# Density of states near the Fermi level, mean nearest-neighbour distance and density of crystals that contain titanium: calculated values

Using Quantum ESPRESSO 7.5 with PBEsol, I calculated the density of states near the Fermi level, mean nearest-neighbour distance and density of 12 crystals that contain titanium, and these are the values. The mean atomic mass is taken from the formula and is not an output of the calculations.

| crystal | structure | DOS within 0.2 eV of the Fermi level (states/eV per atom) | mean atomic mass (u) | mean nearest-neighbour distance (Å) | density (g/cm³) |
|---|---|---|---|---|---|
| Ti3Sn | Cmcm | 0.93 | 65.58 | 2.7966 | 6.27 |
| TiCdPd2 | P4/mmm | 0.83 | 93.28 | 2.7046 | 9.62 |
| Ti2RuMo | P4/mmm | 0.73 | 73.19 | 2.6612 | 8.28 |
| TiTaCu2 | Heusler | 1.24 | 88.98 | 2.6444 | 10.38 |
| Hf2TiNbSi4 | Pmmm | 0.52 | 76.26 | 2.6189 | 7.95 |
| TiAl2Ru3 | P4/mmm | 0.66 | 67.51 | 2.5947 | 8.30 |
| Ti2TaSi6 | C222 | 0.30 | 49.47 | 2.5510 | 5.88 |
| TiNbMoN3 | Amm2 | 0.13 | 46.46 | 2.1536 | 7.74 |
| HfTi2N3 | Immm | 0.39 | 52.71 | 2.1248 | 8.68 |
| ZrTi2N3 | Immm | 0.40 | 38.16 | 2.1196 | 6.21 |
| La2TiFeO6 | Fm-3m | 0.25 | 47.75 | 2.0968 | 6.67 |
| TiWO4 | Cmmm | 0.58 | 49.28 | 1.9706 | 7.62 |

The largest mean nearest-neighbour distance I found is that of Ti3Sn (2.7966 Å). The smallest mean nearest-neighbour distance is that of TiWO4 (1.9706 Å). The mean atomic mass and the mean nearest-neighbour distance tend to go together: a higher mean atomic mass mostly comes with a larger mean nearest-neighbour distance. Compared with Ti3Sn, TiTaCu2 has a higher mean atomic mass (88.98 u against 65.58 u) and still a mean nearest-neighbour distance that is smaller (2.6444 Å against 2.7966 Å). TiWO4 likewise does not follow the tendency when compared with TiNbMoN3. Its mean atomic mass is higher (49.28 u versus 46.46 u), but its mean nearest-neighbour distance is smaller (1.9706 Å versus 2.1536 Å).